The table lists the maximum gap near the Fermi level and defect formation energy of 16 point defects in crystals that contain tungsten, calculated with rev-vdW-DF2 in VASP.

| crystal | crystal structure | defect | max. gap near the Fermi level (eV) | defect formation energy (eV) |
|---|---|---|---|---|
| W3MoSe4S4 | Pmm2 | W-on-S antisite (next to 1 Mo and 2 W), cell of 24 atoms | 0.28 | 6.3 |
| WMoS4 | P-6m2 | W-on-S antisite (next to 3 Mo), cell of 24 atoms | 0.26 | 6.2 |
| WMoTe2Se2 | P3m1 | W-on-Se antisite (next to 3 Mo), cell of 24 atoms | 0.31 | 5.2 |
| WMoTe3S | P3m1 | W-on-Te antisite (site 2 of 3), cell of 24 atoms | 0.28 | 4.8 |
| WMo3Te4S4 | Pm | S vacancy (site 1 of 4), cell of 23 atoms | 0.26 | 3.7 |
| W2TeSe3 | C2/m | Se vacancy (site 3 of 3), cell of 23 atoms | 0.55 | 3.3 |
| W3MoSe8 | Pmm2 | Se vacancy (site 3 of 4), cell of 23 atoms | 0.58 | 3.1 |
| WMo3Te8 | Pmm2 | Te vacancy (site 2 of 4), cell of 23 atoms | 0.30 | 2.9 |
| WMoTe4 | P-3m1 | Te interstitial, cell of 37 atoms | 0.40 | 2.0 |
| WMo3Se7S | P3m1 | Cu interstitial, cell of 37 atoms | 0.40 | 1.4 |
| W2Mo2Te5S3 | Pm | Te-on-S antisite (site 2 of 3), cell of 24 atoms | 0.42 | 1.2 |
| W2Te3Se | P3m1 | Te-on-Se antisite, cell of 24 atoms | 0.74 | 0.6 |
| WMoSe2S2 | P-6m2 | Se-on-S antisite, cell of 24 atoms | 0.85 | 0.6 |
| WMoTeSe3 | P3m1 | Li interstitial, cell of 25 atoms | 0.56 | 0.0 |
| WMoO6 | Amm2 | W-on-Mo antisite, cell of 32 atoms | 0.32 | −0.6 |
| WMoTe3Se | P3m1 | Se-on-Te antisite (site 2 of 3), cell of 24 atoms | 0.57 | −0.6 |

A tendency was seen for the defect formation energy to be lower in crystals with a larger maximum gap near the Fermi level. The trend was broken by the Se vacancy in W3MoSe8 and the W-on-Mo antisite in WMoO6: although the maximum gap near the Fermi level was larger for the Se vacancy in W3MoSe8 (0.58 eV) than for the W-on-Mo antisite in WMoO6 (0.32 eV), the defect formation energy of the Se vacancy in W3MoSe8 was higher, at 3.1 eV against −0.6 eV. The crystals the Se vacancy in W3MoSe8 and the Se-on-Te antisite in WMoTe3Se had nearly the same maximum gap near the Fermi level (0.58 eV and 0.57 eV) but clearly different values of defect formation energy (3.1 eV and −0.6 eV).

Defect energies were calculated for neutral defects, with atoms exchanged with the pure elements.